Calculated minimum optical phonon frequency and maximum zone-centre phonon frequency without LO shift of crystals that contain tantalum

The following 9 crystals that contain tantalum are listed with their minimum optical phonon frequency and maximum zone-centre phonon frequency without LO shift, as calculated with PET-OMAD-S+D3(BJ) in the program UPET. The mean atomic mass requires no calculation beyond the formula, so it is not a computed result.

```
crystal,structure,min. optical phonon at Γ (cm⁻¹),"max. phonon at Γ, no LO shift (cm⁻¹)",mean atomic mass (u)
TaVO5,Pmn2_1,14.9,1006.3,44.6
TaSbO5,I4mm,-146.3,1002.5,54.7
TaNb2VO10,Cm,-167.8,955.8,41.3
Ta3VO10,Pm,-560.1,946.8,53.8
Ta3SbO10,Pm,37.9,902.1,58.9
TaNb2VN4,Pmm2,176.8,662.7,59.2
LuTaO4,P-4m2,-62.9,628.3,70.0
NaTaSeS,P-6m2,42.7,377.7,78.7
TaAs2,C2/m,122.8,285.3,110.3
```

The maximum zone-centre phonon frequency without LO shift and the mean atomic mass broadly move in opposite directions: where the maximum zone-centre phonon frequency without LO shift is higher, the mean atomic mass is mostly lower. TaVO5 and TaNb2VO10 go against this tendency. The maximum zone-centre phonon frequency without LO shift of TaVO5 is higher (1006.3 cm⁻¹ against 955.8 cm⁻¹), while its mean atomic mass is higher: 44.6 u against 41.3 u. The 6 crystals that contain oxygen have a mean maximum zone-centre phonon frequency without LO shift of 907.0 cm⁻¹, compared with 441.9 cm⁻¹ for the others. In the table of phonon frequencies, negative values stand for imaginary frequencies, which indicate that the structure is not stable in this form.